**Crystals that contain iron: formation energy and elastic constant C13**

The table below lists the formation energy and elastic constant C13 of 12 crystals that contain iron. All values were calculated with PBE in VASP 6.6.1.

| crystal | structure | formation energy (eV/atom) | C13 (GPa) |
|---|---|---|---|
| Fe3RuSi4 | R3 | -0.52 | 126.2 |
| InFe2Co | P4/mmm | 0.16 | 109.8 |
| FeNi | P4/mmm | -0.06 | 141.9 |
| Fe3Co2Ni | P4/mmm | -0.01 | 167.7 |
| Fe2Ni9Pt | P-3m1 | -0.07 | 114.4 |
| Fe2NiRu | P4/mmm | 0.14 | 128.8 |
| Fe2Co2NiPt | P4/mmm | -0.02 | 170.0 |
| FeCu3 | P4/mmm | 0.08 | 117.7 |
| FeNiPtMo | P4mm | -0.12 | 157.4 |
| Fe3Pd2Pt | P4/mmm | -0.12 | 135.4 |
| AlFe2Co3 | P4/mmm | -0.24 | 138.2 |
| GaFe2Co | P4/mmm | -0.13 | 140.6 |

Within this table, the elastic constant C13 and the formation energy look unrelated. The highest elastic constant C13 in the table belongs to Fe2Co2NiPt, at 170.0 GPa. At the other end, InFe2Co has the lowest elastic constant C13, at 109.8 GPa.